# Crystals of three elements: band gap, mean nearest-neighbour distance and density

For 18 crystals of three elements, the band gap, mean nearest-neighbour distance and density were calculated with r2SCAN+SOC using VASP. The results are collected in the following table. No calculation is involved in the mean atomic mass, which is fixed by the chemical formula.

\begin{tabular}{lrrrrr}
\hline
crystal & structure & band gap (eV) & mean nearest-neighbour distance (Å) & density (g/cm³) & mean atomic mass (u) \\
\hline
HfPbO3 & cubic perovskite & 2.6 & 2.2256 & 10.367 & 86.74 \\
TiPtGe & half-Heusler & 1.0 & 2.5751 & 9.967 & 105.19 \\
PbTiO3 & cubic perovskite & 1.9 & 2.1266 & 8.305 & 60.61 \\
ZrMoN2 & P-6m2 & 0.0 & 2.1908 & 8.142 & 53.80 \\
PbTiO3 & P4mm & 2.1 & 1.9925 & 7.718 & 60.61 \\
ZnPb3S4 & R-3m & 0.2 & 2.8326 & 7.177 & 101.90 \\
Sn3PbSe4 & Pm-3m & 0.0 & 3.0208 & 6.621 & 109.90 \\
GaInTe3 & R32 & 0.0 & 2.8618 & 6.178 & 113.47 \\
BaTiO3 & P4mm & 2.2 & 2.0961 & 5.988 & 46.64 \\
GaInSe3 & R32 & 0.0 & 2.6227 & 5.901 & 84.29 \\
Sn3PbS4 & Pm-3m & 0.0 & 2.9186 & 5.774 & 86.45 \\
Sr3CdO4 & Pm-3m & 1.1 & 2.5313 & 5.622 & 54.91 \\
Sr2OsH6 & Fm-3m & 2.5 & 1.9442 & 5.573 & 41.28 \\
BaSr3O4 & Pm-3m & 2.8 & 2.6379 & 5.249 & 58.02 \\
Ca2OsH6 & Fm-3m & 2.9 & 1.9036 & 4.875 & 30.71 \\
GeSiC2 & P-4m2 & 1.8 & 1.9171 & 4.635 & 31.18 \\
TiGeO3 & P4mm & 1.9 & 1.9067 & 4.455 & 33.70 \\
KSbF6 & Fm-3m & 6.5 & 1.9833 & 2.498 & 34.36 \\
\hline
\end{tabular}

Of all crystals listed, Sn3PbSe4 shows the largest mean nearest-neighbour distance (3.0208 Å). At the other end of the range stands Ca2OsH6, with 1.9036 Å. The data suggest that mean nearest-neighbour distance and mean atomic mass are linked, in the sense that a higher mean atomic mass is mostly found together with a larger mean nearest-neighbour distance. The trend does not hold for all pairs. The mean nearest-neighbour distance of BaSr3O4 is larger than that of HfPbO3 (2.6379 Å against 2.2256 Å), but its mean atomic mass is lower (58.02 u against 86.74 u). Although the mean nearest-neighbour distance of TiPtGe (2.5751 Å) is close to that of Sr3CdO4 (2.5313 Å), the two differ clearly in mean atomic mass, with 105.19 u against 54.91 u.